### Maximum atomic spin moments of crystals that contain oxygen

We calculate the maximum atomic spin moments of 10 crystals that contain oxygen with LDA+U, running GPAW 26.7.0, and collect the results in this table. All structures use geometries that r2SCAN relaxed beforehand. The formula alone fixes the mean atomic mass, so this column is not a calculated result.

| crystal | structure | max. spin moment of an atom (μB) | mean atomic mass (u) |
|---|---|---|---|
| MnSeO4 | Cmcm | 4.51 | 33.0 |
| Mn3TeO6 | R-3 | 4.50 | 38.8 |
| ScFeBi2O6 | R-3 | 4.17 | 61.5 |
| Li3Fe3NiO8 | R-3m | 4.15 | 25.0 |
| AlFeBi2O6 | R3 | 4.15 | 59.7 |
| BaFe2P2O8 | P-1 | 3.65 | 33.8 |
| TiFeBi2O6 | R-3 | 3.59 | 61.8 |
| Mn2FeNiO6 | R3 | 3.57 | 32.0 |
| MnFeBi2O6 | R-3 | 3.50 | 62.5 |
| KMgNiIO6 | P312 | 1.75 | 34.5 |

At 4.51 μB, the maximum atomic spin moment of MnSeO4 is the largest in the table. KMgNiIO6 sits at the other end with 1.75 μB. In these data, the mean atomic mass does not follow the maximum atomic spin moment in any clear way. Mn2FeNiO6 and MnFeBi2O6 have nearly the same maximum atomic spin moment (3.57 μB and 3.50 μB) but clearly different mean atomic masses (32.0 u and 62.5 u).